The formation energy, volume per atom and density of crystals that contain indium from calculation

Below are the formation energy, volume per atom and density of 10 crystals that contain indium. They were calculated, not measured. The method was PET-OMat-S, and the program was UPET 0.3.1. The mean atomic mass is not a result of the calculations. It follows from the formula.

\begin{tabular}{lrrrrr}
\hline
crystal & structure & mean atomic mass (u) & formation energy (eV/atom) & volume per atom (Å³) & density (g/cm³) \\
\hline
ScAlGa3InN6 & R3 & 40.0 & -0.7306 & 12.669 & 5.2 \\
Nb6InCd & Pm-3 & 98.1 & 0.1124 & 18.921 & 8.6 \\
Y2ScInN4 & R3m & 49.2 & -1.2926 & 13.479 & 6.1 \\
In2Pd3 & R-3m & 109.8 & -0.3731 & 17.890 & 10.2 \\
MnIn2FeCu4 & R-3m & 74.3 & 0.1259 & 14.616 & 8.4 \\
InAu4Bi & R3 & 185.3 & -0.0774 & 21.314 & 14.4 \\
GaIn2As3 & Cc & 87.4 & -0.2591 & 27.576 & 5.3 \\
YGa2InN4 & Cm & 49.9 & -0.3431 & 12.294 & 6.7 \\
AlIn5As6 & Cm & 87.6 & -0.2641 & 28.542 & 5.1 \\
Na2In3Pb3 & Pmmm & 126.5 & -0.1126 & 28.323 & 7.4 \\
\hline
\end{tabular}

No crystal in the table exceeds the volume per atom of AlIn5As6, which is 28.542 Å³. None falls below that of YGa2InN4, which is 12.294 Å³. Where the volume per atom is larger, the mean atomic mass is mostly higher too. GaIn2As3 and In2Pd3 go against this tendency. GaIn2As3 has the larger volume per atom, 27.576 Å³ against 17.890 Å³. Yet its mean atomic mass is lower, 87.4 u against 109.8 u.